The mean nearest-neighbour distance and density shown below were not measured but calculated, with PET-MAD-S 1.6 in UPET, for 10 crystals that contain sulfur.

<table>
<tr><th>crystal</th><th>mean nearest-neighbour distance (Å)</th><th>density (g/cm³)</th></tr>
<tr><td>Cu4BiAs3S4 (Pm)</td><td>2.30</td><td>5.5</td></tr>
<tr><td>CdHgS2 (C2)</td><td>2.44</td><td>6.9</td></tr>
<tr><td>HfW2SnS8 (C2/m)</td><td>2.44</td><td>5.9</td></tr>
<tr><td>LiLu4CuAg2S8 (Cm)</td><td>2.46</td><td>6.1</td></tr>
<tr><td>Zr2HfSnS8 (I-4)</td><td>2.48</td><td>4.9</td></tr>
<tr><td>PtTeS (F-43m)</td><td>2.51</td><td>7.8</td></tr>
<tr><td>Ta2SeS (P-6m2)</td><td>2.53</td><td>12.1</td></tr>
<tr><td>Cd2TeS (R3m)</td><td>2.62</td><td>5.3</td></tr>
<tr><td>Ba2CdS3 (Pnma)</td><td>2.76</td><td>4.7</td></tr>
<tr><td>Cd2TeS (R-3m)</td><td>2.84</td><td>6.6</td></tr>
</table>

Reading down the column, we find that the mean nearest-neighbour distance is largest for Cd2TeS (R-3m), at 2.84 Å, and smallest for Cu4BiAs3S4, at 2.30 Å. Sorting the table by mean nearest-neighbour distance leaves the values of density in no recognisable order, so the two appear unrelated in this set. Looking only at the mean nearest-neighbour distance, we could hardly tell PtTeS (2.51 Å) from Ta2SeS (2.53 Å). Their density, on the other hand, is clearly different, with 7.8 g/cm³ and 12.1 g/cm³.

It is worth remembering that such calculations say nothing about whether each of these crystals can be produced, and a few of them exist only on paper.